**Computed mean nearest-neighbour distance, density of states near the Fermi level and work function for films that contain ruthenium**

For 8 films that contain ruthenium I have computed the mean nearest-neighbour distance, density of states near the Fermi level and work function with r2SCAN, using the unnamed code. The results are collected in the table below.

| crystal | crystal structure | film | mean nearest-neighbour distance (Å) | DOS within 0.2 eV of the Fermi level (states/eV per atom) | work function (eV) |
|---|---|---|---|---|---|
| RuMo(11-20) | WC type | 4.1 Å | 2.52 | 1.135 | 4.003 |
| Nb8Ru(101) | – | 9 Å, Nb at the surface | 2.65 | 0.939 | 3.655 |
| RuW2Mo4(001) | – | 10 Å, Ru at the surface | 2.61 | 0.848 | 4.215 |
| Ti2FeRu(110) | – | 8 Å, Ru at the surface | 2.53 | 0.654 | 4.757 |
| RuWN(100) | P4/nmm | 4.2 Å | 2.00 | 0.627 | 4.668 |
| RuO3(11-20) | P6_322 | 7.1 Å | 1.79 | 0.558 | 6.735 |
| V2Ru3Ge2(11-20) | R3m | 8.3 Å | 2.44 | 0.553 | 4.527 |
| Al2In7Ru3(100) | – | 10 Å, Al at the surface | 2.59 | 0.371 | 4.316 |

Looking down the table, I see that the crystals with a larger mean nearest-neighbour distance mostly show a smaller work function. A counterexample: Ti2FeRu(110) (mean nearest-neighbour distance 2.53 Å, work function 4.757 eV) and V2Ru3Ge2(11-20) (mean nearest-neighbour distance 2.44 Å, work function 4.527 eV). The mean nearest-neighbour distance of Ti2FeRu(110) is larger, yet its work function is larger. No crystal in the table exceeds RuO3(11-20) in work function (6.735 eV), and none falls below Nb8Ru(101) (3.655 eV).